**Point defects in crystals that contain antimony and their calculated distance to the site's neighbours and change in volume per atom**

The entries in the table are the distance to the site's neighbours and change in volume per atom of 12 point defects in crystals that contain antimony, computed with PBE in CP2K 2026.2.

| crystal | crystal structure | defect | mean distance to neighbours (Å) | change in volume (%) |
|---|---|---|---|---|
| Ga4SbAs3 | R3m | 6.25% Sn | 2.75 | 2.48 |
| LaRu2SbO6 | R3 | 8.33% N | 1.80 | 2.17 |
| YPtSb | half-Heusler | Ag-doped, cell of 48 atoms | 2.92 | 0.67 |
| SbAs2Te3 | P3m1 | Br-doped, cell of 36 atoms | 3.21 | 0.51 |
| SrHfSb2Te2 | Pmm2 | S-doped, −0.75% biaxial strain in the (100) plane, cell of 24 atoms | 3.42 | 0.12 |
| LaSbTe | Cmme | Nb-doped, +0.8% biaxial strain in the (110) plane, cell of 24 atoms | 3.22 | -0.42 |
| Sn2Sb2Te5 | Cm | Se-doped, cell of 36 atoms | 3.10 | -0.75 |
| Sr3SbN | Pm-3m | Si-doped, cell of 35 atoms | 3.64 | -0.82 |
| CaZn2Sb2 | P-3m1 | Ag-doped, cell of 30 atoms | 3.12 | -1.44 |
| LiZnSb | P4/nmm | 12.5% Ge, +0.5% biaxial strain in the (100) plane | 2.77 | -1.83 |
| Sb | C2/m | 12.5% Ge, +0.75% biaxial strain in the (11-20) plane | 3.08 | -2.92 |
| LaCuSbO | P4/nmm | 25% Ge | 2.42 | -4.42 |

Knowing the change in volume per atom of a crystal in this table tells us little about its distance to the site's neighbours. Of the crystals listed, Si-doped Sr3SbN has the largest distance to the site's neighbours, 3.64 Å, and LaRu2SbO6 with 8.33% N the smallest, 1.80 Å.